**Formation energy, elastic constant C33 and lattice parameter a across crystals of space group P6_3mc**

Below are 6 crystals of space group P6_3mc. For each one, the table gives formation energy, elastic constant C33 and lattice parameter a. The values come from PBE calculations in GPAW 26.7.0.

```
crystal    formation energy (eV/atom)  C33 (GPa)  a (Å)
CaGa2GeTe                     -0.4643         67  4.244
ZnS                           -0.8233        135  3.847
TaGaC2                         0.2806        259  3.439
Zn3Te2Se                      -0.5211         96  4.255
VGaC2                          0.4152        283  3.314
NbGaC2                         0.3123        253  3.434
```

- VGaC2 has the highest elastic constant C33, at 283 GPa. CaGa2GeTe has the lowest, at 67 GPa.
- Sort the crystals by elastic constant C33. The lattice parameter a then mostly falls along the list. So a higher elastic constant C33 tends to go with a smaller lattice parameter a.
- The tendency does not hold for TaGaC2 and NbGaC2. The elastic constant C33 is 259 GPa for TaGaC2 and 253 GPa for NbGaC2. The lattice parameter a is 3.439 Å for TaGaC2 and 3.434 Å for NbGaC2, so larger for TaGaC2.
- In the series VGaC2 283 GPa, NbGaC2 253 GPa, TaGaC2 259 GPa, one element moves down its group. The elastic constant C33 neither rises nor falls throughout.
- Consider the 3 crystals that contain carbon. On average their elastic constant C33 is 265 GPa. The remaining crystals average 99 GPa.